# A look at the longitudinal speed of sound, entropy at 298 K and elastic constant C33 of crystals of space group R-3m

Here are 14 crystals of space group R-3m, each with its longitudinal speed of sound, entropy at 298 K and elastic constant C33. None of these numbers is measured. They come from PBEsol calculations that I ran in Quantum ESPRESSO.

<table>
<tr><th>crystal</th><th>longitudinal speed of sound (km/s)</th><th>entropy at 298 K (J/(K·mol of atoms))</th><th>C33 (GPa)</th></tr>
<tr><td>GaAlN2</td><td>9.14</td><td>15</td><td>591</td></tr>
<tr><td>TiTaC2</td><td>7.73</td><td>16</td><td>555</td></tr>
<tr><td>AlCuO2</td><td>7.58</td><td>16</td><td>583</td></tr>
<tr><td>NaScO2</td><td>7.71</td><td>18</td><td>178</td></tr>
<tr><td>CuRhO2</td><td>5.92</td><td>20</td><td>424</td></tr>
<tr><td>NaInO2</td><td>5.60</td><td>22</td><td>147</td></tr>
<tr><td>LaOF</td><td>5.56</td><td>25</td><td>179</td></tr>
<tr><td>RbYO2</td><td>5.51</td><td>27</td><td>155</td></tr>
<tr><td>Ca2BrN</td><td>5.57</td><td>29</td><td>108</td></tr>
<tr><td>Ca2PI</td><td>4.43</td><td>36</td><td>57</td></tr>
<tr><td>LiInSe2</td><td>3.93</td><td>38</td><td>66</td></tr>
<tr><td>PbSnS2</td><td>4.00</td><td>43</td><td>88</td></tr>
<tr><td>KYTe2</td><td>3.44</td><td>44</td><td>48</td></tr>
<tr><td>BaZn</td><td>3.01</td><td>53</td><td>54</td></tr>
</table>

As a rule of thumb, the longitudinal speed of sound and the entropy at 298 K pull in opposite directions here: where the longitudinal speed of sound is higher, the entropy at 298 K tends to be lower. The tendency does not hold for NaScO2 compared with AlCuO2. Although the longitudinal speed of sound of NaScO2 is higher (7.71 km/s against 7.58 km/s), its entropy at 298 K, 18 J/(K·mol of atoms), is higher than the 16 J/(K·mol of atoms) of AlCuO2. Of all the crystals in the table, GaAlN2 has the highest longitudinal speed of sound, 9.14 km/s. The lowest longitudinal speed of sound, 3.01 km/s, belongs to BaZn.